The table below lists the formation energy, band gap, volume per atom and density of 10 crystals of space group Imm2 that contain phosphorus, calculated with PBE+D3(BJ) in CP2K.

| crystal | formation energy (eV/atom) | band gap (eV) | volume per atom (Å³) | density (g/cm³) |
|---|---|---|---|---|
| Al3SbP2 | -0.41 | 0.71 | 22.910 | 3.197 |
| B3SbP2 | -0.13 | 0.63 | 13.322 | 4.490 |
| Ga3SbP2 | -0.30 | 0.57 | 22.964 | 4.735 |
| Ga5As3P2 | -0.36 | 0.82 | 21.959 | 4.804 |
| In5AsP4 | -0.22 | 0.30 | 26.392 | 4.863 |
| Ga2In3As3P2 | -0.23 | 0.00 | 25.213 | 5.075 |
| GaIn4As3P2 | -0.21 | 0.00 | 26.359 | 5.139 |
| GaIn2As2P | -0.20 | 0.00 | 25.717 | 5.167 |
| In5As3P2 | -0.19 | 0.00 | 27.596 | 5.180 |
| In5SbAs2P2 | -0.15 | 0.00 | 28.746 | 5.243 |

Compare the density and band gap columns: a higher density tends to go with a smaller band gap. B3SbP2 and Ga5As3P2 break the rule: Ga5As3P2 has a higher density (4.804 g/cm³ against 4.490 g/cm³) and still a larger band gap (0.82 eV against 0.63 eV). A similar density does not mean a similar band gap. Ga5As3P2 and In5AsP4 have a density of 4.804 g/cm³ and 4.863 g/cm³, but a band gap of 0.82 eV and 0.30 eV.